**Indium-doped crystals that contain nitrogen: maximum gap near the Fermi level and distance to the site's neighbours**

For 6 indium-doped crystals that contain nitrogen, the table gives the maximum gap near the Fermi level and distance to the site's neighbours that GPAW 26.7.0 yields at the PBEsol level.

| crystal | crystal structure | defect | max. gap near the Fermi level (eV) | mean distance to neighbours (Å) |
|---|---|---|---|---|
| SiGeSnN4 | Cm | In-doped, cell of 28 atoms | 0.94 | 2.160 |
| Mg2SiSnN4 | I-4 | In-doped, cell of 32 atoms | 1.71 | 2.106 |
| ZrHfN2Cl2 | – | In-doped, sheet, cell of 24 atoms | 1.63 | 2.308 |
| Ge2SiN4 | P1 | In-doped, cell of 28 atoms | 2.59 | 2.049 |
| Si3Ge3N8 | C2 | In-doped, cell of 28 atoms | 2.14 | 2.087 |
| ZnGeN2 | R-3m | In-doped, cell of 28 atoms | 0.57 | 2.246 |

In-doped Ge2SiN4 shows the largest maximum gap near the Fermi level in the table (2.59 eV), while In-doped ZnGeN2 shows the smallest (0.57 eV). Crystals with a larger distance to the site's neighbours mostly have a smaller maximum gap near the Fermi level. One exception involves In-doped ZrHfN2Cl2 and In-doped SiGeSnN4. The distance to the site's neighbours of In-doped ZrHfN2Cl2 is larger (2.308 Å against 2.160 Å), but its maximum gap near the Fermi level is larger (1.63 eV against 0.94 eV).